**Films that contain iridium: work function and mean nearest-neighbour distance**

The values in the following table are work function and mean nearest-neighbour distance for 6 films that contain iridium, all computed with PBE in the unnamed plane-wave code.

| crystal | crystal structure | film | work function (eV) | mean nearest-neighbour distance (Å) |
|---|---|---|---|---|
| Ir2SO3(100) | – | 9 Å, S at the surface | 5.4 | 2.0138 |
| Pt2Rh3Ir(100) | – | 13 Å, Pt at the surface | 5.5 | 2.6803 |
| IrRu2(001) | C2/m | 18.7 Å | 5.0 | 2.6304 |
| CoIrSi2(001) | P2_1 | 9.2 Å | 4.6 | 2.3581 |
| CoNi2IrSi4(010) | – | 12 Å, Co at the surface | 4.4 | 2.2986 |
| IrWO5(110) | Amm2 | 4.1 Å | 6.4 | 1.8216 |

IrWO5(110) has the largest work function here, at 6.4 eV, and CoNi2IrSi4(010) the smallest, at 4.4 eV. Across these crystals, the work function does not follow the mean nearest-neighbour distance in any obvious way.